### Formation energy and net spin moment per atom of crystals of space group P4mm

Computed with LDA (VASP): formation energy and net spin moment per atom for 7 crystals of space group P4mm. The mean atomic mass column is taken from the formula, not calculated. Whether every crystal here can actually be made is not something these calculations tell you. Some are purely hypothetical.

```
crystal     mean atomic mass (u)  formation energy (eV/atom)  net moment per atom (μB)
Fe3CoNiPd                     65                       0.117                     1.756
MnFeNiPt                      91                      -0.037                     0.000
MnFe3CoNi                     57                      -0.030                     0.551
Fe3CoNiPt                     80                       0.064                     1.764
Co2PdSi3                      51                      -0.517                     0.013
CoNiCu2                       61                       0.045                     0.457
Mn2Al2GePb                    74                       0.046                     0.506
```

At 0.117 eV/atom, the formation energy of Fe3CoNiPd is the highest here. The formation energy of Co2PdSi3, -0.517 eV/atom, is the lowest. The formation energy and the net spin moment per atom tend to move together: higher formation energy, larger net spin moment per atom. One exception is Fe3CoNiPd. Its formation energy is higher than that of Fe3CoNiPt (0.117 eV/atom vs 0.064 eV/atom), but its net spin moment per atom is smaller (1.756 μB vs 1.764 μB).